Table of effective electron mass and formation energy for crystals that contain sulfur

This log entry collects the effective electron mass and formation energy of 11 crystals that contain sulfur, calculated at the PBEsol+D3 level in SIESTA.

```
crystal            electron mass (mₑ)  formation energy (eV/atom)
In4Se3S (C2/m)                  0.073                     -0.5498
In2SeS (P6_3mc)                 0.093                     -0.5928
AlAuS2 (I-42d)                  0.170                     -0.6806
Cd6SeS5 (P31m)                  0.121                     -0.6913
MgZn4SeS4 (R3m)                 0.175                     -0.9142
Mg2HgSe2S (I-4m2)               0.138                     -0.9696
CsKS3 (Cmc2_1)                  0.646                     -1.1929
Li6HS2I (C2)                    0.426                     -1.2130
Mg4TeS3 (P3m1)                  0.238                     -1.3275
Ca6Si2SO (C2/m)                 0.210                     -1.3837
Sr2Sb2S3O2 (C2/m)               0.362                     -1.8075
```

Range of effective electron mass: from 0.073 mₑ for In4Se3S up to 0.646 mₑ for CsKS3. There is a general tendency for a larger effective electron mass to come with a lower formation energy. Not every pair follows the tendency. The effective electron mass of CsKS3 is larger than that of Ca6Si2SO (0.646 mₑ versus 0.210 mₑ), while its formation energy of -1.1929 eV/atom is higher than the -1.3837 eV/atom of Ca6Si2SO. Those that contain selenium, 5 in number, average an effective electron mass of 0.120 mₑ. For the other crystals the mean is 0.342 mₑ.